Below are 9 crystals that contain germanium. Their mean nearest-neighbour distance, Young's modulus and formation energy come from PBEsol calculations run in SIESTA.

```
crystal            mean nearest-neighbour distance (Å)  Young's modulus (GPa)  formation energy (eV/atom)
Ge2SiN4 (spinel)                                1.8658                 461.52                       −0.50
Ca6SiGeO2 (Fm-3m)                               2.5312                 127.20                       −1.69
Ge2SeS (R-3m)                                   2.7326                 119.48                       −0.32
Ge7C (P-43m)                                    2.2440                 119.34                        0.31
Ge2SeS (P4/mmm)                                 2.7577                 112.00                       −0.30
Mg2SiGeP4 (I-4)                                 2.3447                  79.38                       −0.33
MgGeP2 (I-42d)                                  2.4000                  77.36                       −0.26
RbKGeF6 (P3m1)                                  2.0669                  42.40                       −2.95
GeS2 (I-42d)                                    2.2608                  35.16                       −0.33
```

The mean nearest-neighbour distances do not follow the Young's moduli in any clear way in these data. The mean Young's modulus is 222.70 GPa for the 3 crystals that contain silicon and 84.29 GPa for those that do not.